### Table of volume per atom and lattice parameter c for crystals of space group C222 that contain oxygen

We calculated the volume per atom and lattice parameter c of 14 crystals of space group C222 that contain oxygen with PET-MAD-S 1.6, using UPET. The results are listed below.

```
crystal    volume per atom (Å³)  c (Å)
V2O                        11.0  4.792
TiSi3O8                     9.2  5.045
Ti3SiO8                    10.6  5.242
HfTi3O8                    12.0  5.431
ZrHfTi2O8                  12.8  5.522
Si2GeO6                    14.5  5.649
HfSn3O8                    13.8  5.654
ZrHfW2O8                   12.8  5.670
Zr3HfO8                    14.3  5.678
Si3Sn9O16                  14.4  5.722
TiSi2O6                    15.6  5.799
HfSi2O6                    16.8  5.967
ZrSi2O6                    17.0  5.992
HfTi2O6                    21.2  6.418
```

The lattice parameter c and the volume per atom tend to rise together: a larger lattice parameter c usually comes with a larger volume per atom. ZrHfW2O8 and Si2GeO6 go against this tendency. ZrHfW2O8 has the larger lattice parameter c (5.670 Å against 5.649 Å), yet its volume per atom is smaller: 12.8 Å³ against 14.5 Å³. Of all entries, HfTi2O6 has the largest lattice parameter c (6.418 Å) and V2O the smallest lattice parameter c (4.792 Å). In the series TiSi2O6 5.799 Å, ZrSi2O6 5.992 Å, HfSi2O6 5.967 Å, one element moves down its group, but the lattice parameter c does not change in one direction throughout.